## A comparison of band gap, ionisation energy and electron affinity across sheets that contain bromine

Calculations with LDA in Quantum ESPRESSO provide the band gap, ionisation energy and electron affinity of 6 sheets that contain bromine, which are set out in the table below. Structural relaxation had been performed earlier with r2SCAN, and the resulting crystal structures were used as they were.

```
crystal    band gap (eV)  ionisation energy (eV)  electron affinity (eV)
Zn3NiBr8           0.678                    6.49                   5.817
NbS2Br2            1.574                    5.85                   4.279
SbBrO              1.698                    7.03                   5.329
BiSbBr2O2          1.714                    7.00                   5.285
BiBrO              2.306                    7.52                   5.215
Zn3CdBr8           3.218                    7.24                   4.020
```

Of all the crystals listed, BiBrO shows the highest ionisation energy (7.52 eV), while the lowest ionisation energy belongs to NbS2Br2 (5.85 eV). Looking across the table, the ionisation energy is mostly higher where the band gap is larger, even if this does not hold for every pair of crystals. NbS2Br2 runs against this tendency: its band gap of 1.574 eV is larger than that of Zn3NiBr8 (0.678 eV), yet its ionisation energy, 5.85 eV, is lower than the 6.49 eV found for Zn3NiBr8.